The distance to the site's neighbours and change in volume per atom of point defects in crystals that contain zinc

For 10 point defects in crystals that contain zinc, the distance to the site's neighbours and change in volume per atom were calculated with CHGNet 0.3.0 using the chgnet package, and the results are collected in the following table.

<table>
<tr><th>crystal</th><th>crystal structure</th><th>defect</th><th>mean distance to neighbours (Å)</th><th>change in volume (%)</th></tr>
<tr><td>MnZn5Se6</td><td>Pmm2</td><td>Te-doped, cell of 24 atoms</td><td>2.7004</td><td>1.986</td></tr>
<tr><td>MgZn7O8</td><td>Amm2</td><td>12.5% N</td><td>2.0087</td><td>0.590</td></tr>
<tr><td>ZnCu</td><td>CsCl type</td><td>25% Fe</td><td>2.5581</td><td>-0.506</td></tr>
<tr><td>MgZn4O5</td><td>R3m</td><td>Al-doped, cell of 30 atoms</td><td>1.8158</td><td>-1.018</td></tr>
<tr><td>MgZnAl4O8</td><td>F-43m</td><td>Sn-doped, cell of 28 atoms</td><td>2.1824</td><td>4.899</td></tr>
<tr><td>ZrZn2Al</td><td>P4/mmm</td><td>12.5% Cd</td><td>2.9480</td><td>0.979</td></tr>
<tr><td>HfZn2</td><td>cubic Laves</td><td>25% Cu</td><td>2.5583</td><td>-3.606</td></tr>
<tr><td>LaZn</td><td>CsCl type</td><td>Zr-doped, cell of 32 atoms</td><td>2.9707</td><td>-1.730</td></tr>
<tr><td>ZnS</td><td>P6_3mc</td><td>Al-doped, cell of 32 atoms</td><td>2.3056</td><td>-0.080</td></tr>
<tr><td>MnZn2NiTe4</td><td>Pmm2</td><td>6.25% P, +2% biaxial strain in the (001) plane</td><td>2.3944</td><td>-2.357</td></tr>
</table>

No clear relation between distance to the site's neighbours and change in volume per atom appears in this table. Zr-doped LaZn has the largest distance to the site's neighbours in the table, 2.9707 Å, and Al-doped MgZn4O5 the smallest distance to the site's neighbours, 1.8158 Å.